Point defects in crystals that contain sulfur: maximum atomic spin moment and substitution energy

Using VASP 6.6.1 and PBE+D3(BJ), I worked out the maximum atomic spin moment and substitution energy of 17 point defects in crystals that contain sulfur. The results are gathered in the table.

\begin{tabular}{lrrrr}
\hline
crystal & crystal structure & defect & max. spin moment of an atom (μB) & substitution energy (eV) \\
\hline
TiMoTe2S2 & P-6m2 & Sb-doped, cell of 24 atoms & 0.2 & 0.9 \\
TaVS4 & P-6m2 & Nb-doped, cell of 24 atoms & 0.8 & 0.0 \\
SnSeS & P3m1 & N-doped, cell of 36 atoms & 0.5 & 3.1 \\
TaWS4 & P-6m2 & V-doped, +1\% biaxial strain in the (0001) plane, cell of 24 atoms & 1.0 & 0.6 \\
VMoSe2S2 & P3m1 & As-doped, cell of 24 atoms & 0.8 & 1.4 \\
VWS4 & P-6m2 & Bi-doped, cell of 24 atoms & 0.0 & 5.0 \\
Mo2SeS3 & R3m & Fe-doped, cell of 24 atoms & 1.8 & 2.8 \\
VMoS4 & P-6m2 & Te-doped, cell of 24 atoms & 0.7 & 1.2 \\
VW2MoS8 & Pmm2 & Nb-doped, cell of 24 atoms & 0.0 & -0.5 \\
TaMoSe2S2 & P-6m2 & Fe-doped, −3\% biaxial strain in the (0001) plane, cell of 24 atoms & 1.5 & 2.8 \\
W2SeS3 & C2/m & Fe-doped, cell of 24 atoms & 1.8 & 2.4 \\
VWTe2S2 & P-6m2 & Br-doped, cell of 24 atoms & 0.3 & -1.0 \\
SbSI & Pnma & As-doped, cell of 24 atoms & 0.2 & 1.7 \\
VBiS4 & P-6m2 & Sn-doped, cell of 24 atoms & 0.6 & -1.0 \\
VMoSeS3 & P3m1 & Nb-doped, cell of 24 atoms & 0.8 & -0.3 \\
ZrVS4 & P-6m2 & P-doped, +1\% biaxial strain in the (0001) plane, cell of 24 atoms & 0.9 & 2.5 \\
SiSeS & Pban & As-doped, cell of 48 atoms & 0.3 & 1.6 \\
\hline
\end{tabular}

In this table I find no clear connection between the substitution energy and the maximum atomic spin moment. Averaging the maximum atomic spin moment gives 1.1 μB for the 7 crystals that contain selenium and 0.5 μB for all the others. Each defect is neutral, and its energy is given for atoms exchanged with the pure elements.